The minimum direct gaps of crystals of space group Amm2 that contain oxygen

Using G0W0@PBE in VASP, we calculated the minimum direct gaps of 7 crystals of space group Amm2 that contain oxygen, and the results are collected in the table below. The structures used here come from an earlier relaxation with LDA, a different method from the one used for the values. The figure for mean atomic mass is no product of the calculations: the formula fixes it.

| crystal | mean atomic mass (u) | minimum direct gap (eV) |
|---|---|---|
| Sr2HfPbO6 | 66 | 2.275 |
| ZrTiPb2O6 | 65 | 2.840 |
| Mg2HfPbO6 | 53 | 2.132 |
| SrZrO3 | 45 | 5.429 |
| CaSnO3 | 41 | 4.329 |
| VSbO5 | 36 | 2.093 |
| MgZrO3 | 33 | 3.677 |

SrZrO3 has the largest minimum direct gap in the table, 5.429 eV, and VSbO5 the smallest minimum direct gap, 2.093 eV. There is no obvious pattern linking the mean atomic mass to the minimum direct gap in this set.

It is worth remembering that such calculations say nothing about whether every one of these crystals can be synthesised. Some are known only as predictions.